Calculations with PET-OMat-S in UPET yield the formation energy and mean nearest-neighbour distance for 7 crystals that contain gallium. These values make up the table.

| crystal | structure | formation energy (eV/atom) | mean nearest-neighbour distance (Å) |
|---|---|---|---|
| Sc6Al4GaInN12 | P-1 | -1.2991 | 2.13 |
| VGaCu2Se4 | I-4 | -0.3988 | 2.44 |
| AlGa3Sb2P2 | Cm | -0.2350 | 2.47 |
| AlGa4As5 | I-4 | -0.3602 | 2.49 |
| AlGa5As6 | Cm | -0.3560 | 2.49 |
| Zn5Ga | R32 | 0.0236 | 2.63 |
| Ga4Ag | Ccce | 0.0292 | 2.66 |

- The mean nearest-neighbour distance and the formation energy mostly rise together in this table.
- The tendency does not hold for AlGa4As5 and AlGa3Sb2P2. Although the mean nearest-neighbour distance is larger for AlGa4As5, at 2.49 Å compared with 2.47 Å, its formation energy of -0.3602 eV/atom is lower than the -0.2350 eV/atom of AlGa3Sb2P2.
- Averaged over the 4 crystals that contain aluminium, the formation energy is -0.5626 eV/atom. For the remaining crystals the mean is -0.1153 eV/atom.
- Of all crystals in the table, Ga4Ag has the highest formation energy, at 0.0292 eV/atom. The lowest formation energy belongs to Sc6Al4GaInN12, at -1.2991 eV/atom.

Such calculations cannot establish that all of these crystals can be made. Some of them have only been described on paper.